**Crystals of the CsCl type and their calculated Fermi velocity and maximum atomic spin moment**

We take 6 crystals of the CsCl type and compare their Fermi velocity and maximum atomic spin moment, calculated with LDA using PySCF. We used structures already relaxed with PBE and did not relax them again. The mean atomic mass is not a calculated result. It follows directly from the formula.

| crystal | mean Fermi velocity (×10⁵ m/s) | max. spin moment of an atom (μB) | mean atomic mass (u) |
|---|---|---|---|
| GdCu | 4.187 | 7.42 | 110 |
| EuCu | 5.648 | 7.24 | 108 |
| EuMg | 4.863 | 7.20 | 88 |
| DyBi | 0.688 | 5.02 | 186 |
| CoAg | 3.196 | 1.78 | 83 |
| CoRu | 3.016 | 1.41 | 80 |

On the whole, the crystals with a larger maximum atomic spin moment are also the ones with a higher Fermi velocity. Take GdCu and EuCu: the maximum atomic spin moment is larger for GdCu (7.42 μB against 7.24 μB), but the Fermi velocity is lower (4.187 ×10⁵ m/s against 5.648 ×10⁵ m/s). Looking at maximum atomic spin moment, the range runs from 1.41 μB for CoRu up to 7.42 μB for GdCu.